## Overview of the maximum atomic spin moment and density of states at the Fermi level of crystals that contain oxygen

Using VASP with PBEsol, I obtained the maximum atomic spin moment and density of states at the Fermi level of 7 crystals that contain oxygen, listed in the table below. The structures used here are those obtained from an earlier relaxation with PBE.

```
crystal    structure  max. spin moment of an atom (μB)  DOS at the Fermi level (states/eV per atom)
ZrRuPb2O6     P4/mmm                             1.314                                         0.34
TiRuPb2O6       I4/m                             1.359                                         0.26
MgZn2CuO4      P-42m                             0.560                                         0.79
BaCaMn2O6     P4/mmm                             2.654                                         0.26
RbYCr2O6      P4/mmm                             1.938                                         0.37
RbYV2O6       P4/mmm                             0.852                                         0.34
FeO         P4_2/mmc                             2.093                                         0.91
```

I could not identify a clear trend linking the maximum atomic spin moments to the densities of states at the Fermi level in this set. The maximum atomic spin moment ranges from 0.560 μB for MgZn2CuO4 to 2.654 μB for BaCaMn2O6.